Calculated change in volume per atom, substitution energy, maximum gap near the Fermi level and maximum atomic spin moment (method r2SCAN, code unnamed) are tabulated for 15 vanadium-doped crystals.

| crystal | crystal structure | defect | change in volume (%) | substitution energy (eV) | max. gap near the Fermi level (eV) | max. spin moment of an atom (μB) |
|---|---|---|---|---|---|---|
| PbTe | rock salt | V-doped, cell of 32 atoms | -1.55 | 0.58 | 0.754 | 2.84 |
| Cd2TeSe | P-4m2 | V-doped, cell of 32 atoms | -0.88 | 0.53 | 0.322 | 2.44 |
| GaP | zinc blende | V-doped, cell of 54 atoms | 0.19 | 0.63 | 1.143 | 1.75 |
| ZnAg2GeTe4 | I-4 | V-doped, cell of 32 atoms | -0.31 | -0.24 | 0.461 | 1.72 |
| CdGeP2 | I-42d | V-doped, cell of 32 atoms | -0.06 | -0.10 | 0.287 | 1.04 |
| SrSnO3 | Imma | V-doped, cell of 30 atoms | -2.13 | -2.24 | 1.501 | 0.86 |
| GeO2 | Pbcn | V-doped, cell of 24 atoms | 0.91 | -2.27 | 1.303 | 0.85 |
| Ca2SnO4 | Pbam | V-doped, cell of 28 atoms | -2.20 | -2.08 | 1.515 | 0.85 |
| BaZrO3 | I4/mcm | V-doped, cell of 40 atoms | -1.93 | 3.48 | 1.316 | 0.84 |
| ZnGeN2 | Pna2_1 | V-doped, cell of 32 atoms | 0.34 | -1.16 | 1.704 | 0.82 |
| MgSiN2 | Pna2_1 | V-doped, cell of 32 atoms | 1.77 | 1.57 | 2.110 | 0.81 |
| HfSn3O8 | C222 | V-doped, cell of 48 atoms | -1.27 | -1.90 | 1.740 | 0.81 |
| La2Ti2O7 | Fd-3m | V-doped, cell of 44 atoms | -0.31 | 2.45 | 1.580 | 0.81 |
| Ba2ZrTiO6 | Pmm2 | V-doped, cell of 40 atoms | -0.28 | 2.31 | 1.342 | 0.75 |
| K3NaSe2O8 | P-3m1 | V-doped, cell of 42 atoms | 0.71 | -3.90 | 4.441 | 0.39 |

V-doped K3NaSe2O8 has the largest maximum gap near the Fermi level in the table (4.441 eV), and V-doped CdGeP2 has the smallest maximum gap near the Fermi level (0.287 eV). A larger maximum atomic spin moment mostly goes with a smaller maximum gap near the Fermi level. V-doped ZnGeN2 has a larger maximum atomic spin moment than V-doped Ba2ZrTiO6, 0.82 μB against 0.75 μB, but a larger maximum gap near the Fermi level, 1.704 eV against 1.342 eV. This runs against the trend.

Neutral defects only. The reference for exchanged atoms is the pure elements.